Sulfur-doped crystals, maximum atomic spin moment and gap between filled and empty levels from calculation

Table contents: maximum atomic spin moment and gap between filled and empty levels of 6 sulfur-doped crystals, from mBJ calculations performed with VASP. The calculations used structures relaxed at the PBEsol level.

| crystal | crystal structure | defect | max. spin moment of an atom (μB) | gap between filled and empty levels (eV) |
|---|---|---|---|---|
| PbF2 | fluorite | S-doped, cell of 24 atoms | 0.473 | 0.0 |
| Ba2PCl | R-3m | S-doped, cell of 28 atoms | 0.075 | 0.0 |
| CaF2 | fluorite | S-doped, cell of 24 atoms | 0.700 | 0.0 |
| Si3N4 | P6_3/m | S-doped, cell of 42 atoms | 0.027 | 1.2 |
| Si2N2O | Cmc2_1 | S-doped, cell of 30 atoms | 0.282 | 3.0 |
| MgF2 | Pa-3 | S-doped, cell of 24 atoms | 0.714 | 5.5 |

Within this table, gap between filled and empty levels does not follow maximum atomic spin moment in any evident way.